Crystals of three elements: minimum direct gap, formation energy and density

The table lists the minimum direct gap, formation energy and density of 11 crystals of three elements. All values were calculated with PBE in ABINIT 10.8.3.

| crystal | minimum direct gap (eV) | formation energy (eV/atom) | density (g/cm³) |
|---|---|---|---|
| MgCO3 (R-3c) | 5.70 | -2.04 | 2.9 |
| Al2AsP (P3m1) | 1.87 | -0.55 | 3.0 |
| Na3I2Cl (P-3m1) | 3.27 | -1.51 | 3.2 |
| K2PtH6 (Fm-3m) | 4.13 | -0.41 | 3.3 |
| MgGeN2 (P3m1) | 0.15 | -0.38 | 4.2 |
| AlInO3 (P6_3/mmc) | 2.47 | -2.21 | 5.6 |
| YTaO4 (I-4m2) | 3.13 | -3.20 | 6.2 |
| LiTaO3 (C2/c) | 4.31 | -2.67 | 6.3 |
| Zr3HfO8 (P-4m2) | 4.13 | -3.37 | 7.0 |
| ScBiO3 (R3c) | 3.20 | -2.32 | 7.1 |
| YTaO4 (C2/c) | 4.24 | -3.25 | 7.4 |

The density and the formation energy tend to move in opposite directions. A higher density usually comes with a lower formation energy. An exception: MgGeN2 has a higher density than MgCO3 (4.2 g/cm³ against 2.9 g/cm³). Its formation energy is higher all the same (-0.38 eV/atom against -2.04 eV/atom). Of all entries, YTaO4 (C2/c) has the highest density: 7.4 g/cm³. At the other end is MgCO3, with 2.9 g/cm³.